Below are calculated minimum direct gap and lattice parameter a for 10 crystals with the wurtzite structure. The calculations used PBE+D3(BJ) and ran in CP2K 2026.2. The mean atomic mass is bookkeeping. It follows from the formula of each crystal.

| crystal | minimum direct gap (eV) | mean atomic mass (u) | a (Å) |
|---|---|---|---|
| AgCl | 1.177 | 71.7 | 4.2791 |
| GaP | 1.371 | 50.3 | 3.8439 |
| LiCl | 5.996 | 21.2 | 3.8643 |
| GaAs | 0.312 | 72.3 | 4.0169 |
| AlSb | 1.032 | 74.4 | 4.3389 |
| ZnSe | 1.279 | 72.2 | 4.0049 |
| BN | 8.273 | 12.4 | 2.5438 |
| AlAs | 1.793 | 51.0 | 3.9979 |
| CdSe | 0.594 | 95.7 | 4.3429 |
| BP | 2.798 | 20.9 | 3.1677 |

Crystals with a higher mean atomic mass mostly have a larger lattice parameter a as well. The rule is not strict, though. GaP and LiCl go against the trend. The mean atomic mass is 50.3 u for GaP and 21.2 u for LiCl. But the lattice parameter a is 3.8439 Å for GaP and 3.8643 Å for LiCl, so it is smaller for GaP. At the top for lattice parameter a stands CdSe, with 4.3429 Å. At the bottom stands BN, with 2.5438 Å.